# Computed mean nearest-neighbour distance, shear modulus and bulk modulus of crystals of space group Immm

The table that follows gives calculated values of mean nearest-neighbour distance, shear modulus and bulk modulus for 10 crystals of space group Immm. All calculations were run in the unnamed plane-wave code with PBE.

\begin{tabular}{lrrr}
\hline
crystal & mean nearest-neighbour distance (Å) & shear modulus (GPa) & bulk modulus (GPa) \\
\hline
Sn3Se2S & 2.967 & 29.14 & 50.1 \\
HfSi3O8 & 1.818 & 137.91 & 239.2 \\
Ta3W2C5 & 2.208 & 200.90 & 340.5 \\
Sc3Al2N5 & 2.121 & 148.75 & 213.0 \\
ZrTi2N3 & 2.140 & 161.09 & 258.0 \\
YSc2N3 & 2.276 & 136.02 & 181.2 \\
Lu2YN3 & 2.386 & 132.68 & 165.3 \\
YSc2In2N5 & 2.292 & 108.76 & 170.5 \\
Mg3Cd2O5 & 2.162 & 71.15 & 137.1 \\
CdPb2TeSe2 & 3.023 & 18.70 & 46.4 \\
\hline
\end{tabular}

The bulk modulus ranges from 46.4 GPa for CdPb2TeSe2 to 340.5 GPa for Ta3W2C5. A higher bulk modulus generally goes along with a higher shear modulus in this table. A comparison of HfSi3O8 with Sc3Al2N5 runs the other way. With 239.2 GPa against 213.0 GPa, the bulk modulus of HfSi3O8 is higher, while its shear modulus, 137.91 GPa against 148.75 GPa, is lower.